### Calculated density of states near the Fermi level and work function of films with (110) faces

This table collects calculated density of states near the Fermi level and work function for 8 films with (110) faces, obtained with PBEsol in VASP.

```
crystal         crystal structure                     film  DOS within 0.2 eV of the Fermi level (states/eV per atom)  work function (eV)
Ba2Ca5(110)                     –  14 Å, Ba at the surface                                                      1.541                2.38
Sr2Ca5(110)                     –  14 Å, Sr at the surface                                                      1.441                2.62
AuSn(110)                       –  15 Å, Sn at the surface                                                      0.445                4.39
Al5Cu3Ru2(110)               C2/m                   15.9 Å                                                      0.404                4.53
Ga2AsN(110)                  C2/m                   10.2 Å                                                      0.384                4.42
Cu(110)                       fcc                   11.3 Å                                                      0.286                4.48
NiPtSi2(110)                    –   9 Å, Ni at the surface                                                      0.214                4.91
B4SbAs3(110)                    –  14 Å, Sb at the surface                                                      0.061                4.44
```

- The highest density of states near the Fermi level in the table belongs to Ba2Ca5(110) (1.541 states/eV per atom), the lowest to B4SbAs3(110) (0.061 states/eV per atom).
- In this table, the work function tends to fall as the density of states near the Fermi level rises.
- Against this tendency, Al5Cu3Ru2(110) combines a higher density of states near the Fermi level than B4SbAs3(110) (0.404 states/eV per atom against 0.061 states/eV per atom) with a work function that is larger (4.53 eV against 4.44 eV).